Calculated values of minimum direct gaps follow for 8 crystals of two elements. Method: r2SCAN+rVV10. Program: VASP. The crystal structures were relaxed beforehand with r2SCAN+D3(BJ). Mean atomic mass is included for reference. It is derived from the formula alone.

| crystal | structure | mean atomic mass (u) | minimum direct gap (eV) |
|---|---|---|---|
| LiCl | I4/mmm | 21.2 | 6.5 |
| InSe | C2/m | 96.9 | 1.6 |
| BiBr | C2/m | 144.4 | 0.9 |
| BiI | C2/m | 167.9 | 1.0 |
| BiCl | C2/m | 122.2 | 0.8 |
| SiCl3 | C2/m | 33.6 | 5.5 |
| IrBr3 | C2/m | 108.0 | 1.8 |
| In2S3 | Cmc2_1 | 65.2 | 1.8 |

In most cases, a higher mean atomic mass goes with a smaller minimum direct gap. BiI and BiCl go against this. BiI has the higher mean atomic mass (167.9 u against 122.2 u), yet its minimum direct gap is larger: 1.0 eV against 0.8 eV. The series BiCl 0.8 eV, BiBr 0.9 eV, BiI 1.0 eV replaces one element by the next one down its group. Each step raises the minimum direct gap. Mean minimum direct gap: 4.3 eV for the 3 crystals that contain chlorine, 1.4 eV for the rest.